The table lists the formation energy and volume per atom of 7 crystals that contain indium, calculated with PBE in VASP. The column for mean atomic mass is derived from the formula alone.

| crystal | formation energy (eV/atom) | mean atomic mass (u) | volume per atom (Å³) |
|---|---|---|---|
| Dy2InNi2 (P4/mbm) | −0.520 | 111.44 | 19.90 |
| ScInGeTe4 (I-4m2) | −0.446 | 106.12 | 30.83 |
| GaIn3Sb2As2 (R3m) | −0.173 | 100.94 | 31.43 |
| GaIn2As3 (C222_1) | −0.267 | 87.35 | 27.56 |
| ErIn2Co9 (P6_3/mmc) | −0.018 | 77.27 | 13.82 |
| K4In2Ni7 (R-3m) | 0.375 | 61.30 | 23.25 |
| Al5InP6 (Cm) | −0.550 | 36.30 | 21.68 |

Formation energy and mean atomic mass show no consistent trend with respect to each other here. In the table, Al5InP6 has the lowest formation energy, −0.550 eV/atom, and K4In2Ni7 the highest, 0.375 eV/atom.